# Overview of crystals that contain lead with calculated Poisson's ratio, Debye temperature and mean nearest-neighbour distance

This table gives calculated values, not measured ones: the Poisson's ratio, Debye temperature and mean nearest-neighbour distance of 16 crystals that contain lead, obtained with PET-MAD-S 1.6 in UPET.

<table>
<tr><th>crystal</th><th>structure</th><th>Poisson's ratio</th><th>elastic Debye temperature (K)</th><th>mean nearest-neighbour distance (Å)</th></tr>
<tr><td>Si4GePbN8</td><td>Pm</td><td>0.29</td><td>580</td><td>1.777</td></tr>
<tr><td>Si4Ge4Sn3Pb</td><td>P1</td><td>0.27</td><td>274</td><td>2.481</td></tr>
<tr><td>Si5Ge8Pb3</td><td>Pmm2</td><td>0.28</td><td>273</td><td>2.488</td></tr>
<tr><td>Ge7Pb</td><td>Amm2</td><td>0.28</td><td>247</td><td>2.506</td></tr>
<tr><td>SnPb3F8</td><td>Pm-3m</td><td>0.36</td><td>235</td><td>2.534</td></tr>
<tr><td>Zn3Hg2PbSe6</td><td>Cm</td><td>0.34</td><td>142</td><td>2.535</td></tr>
<tr><td>Si7Pb9</td><td>Cm</td><td>0.31</td><td>182</td><td>2.647</td></tr>
<tr><td>CdPbAs2</td><td>P-4m2</td><td>0.34</td><td>182</td><td>2.662</td></tr>
<tr><td>SiSnPb</td><td>P3m1</td><td>0.32</td><td>179</td><td>2.698</td></tr>
<tr><td>Ge4SnPb3</td><td>Amm2</td><td>0.32</td><td>176</td><td>2.713</td></tr>
<tr><td>HgPbS2</td><td>P4/mmm</td><td>0.32</td><td>201</td><td>2.884</td></tr>
<tr><td>Sr2Pb2Bi2AsCl3</td><td>Cm</td><td>0.34</td><td>136</td><td>2.961</td></tr>
<tr><td>Ba3Al2Pb2</td><td>Immm</td><td>0.23</td><td>186</td><td>3.111</td></tr>
<tr><td>CsPbI3</td><td>Pnma</td><td>0.28</td><td>105</td><td>3.337</td></tr>
<tr><td>CsPbI3</td><td>Cmcm</td><td>0.30</td><td>108</td><td>3.370</td></tr>
<tr><td>CsPbI3</td><td>cubic perovskite</td><td>0.30</td><td>111</td><td>3.436</td></tr>
</table>

Ranking the crystals by Debye temperature and by mean nearest-neighbour distance gives broadly opposite orders, with a higher Debye temperature usually meaning a smaller mean nearest-neighbour distance. The tendency does not hold between HgPbS2 and Zn3Hg2PbSe6: the Debye temperature is 201 K for HgPbS2 and 142 K for Zn3Hg2PbSe6, but the mean nearest-neighbour distance is 2.884 Å for HgPbS2 and 2.535 Å for Zn3Hg2PbSe6, so HgPbS2 has the larger mean nearest-neighbour distance.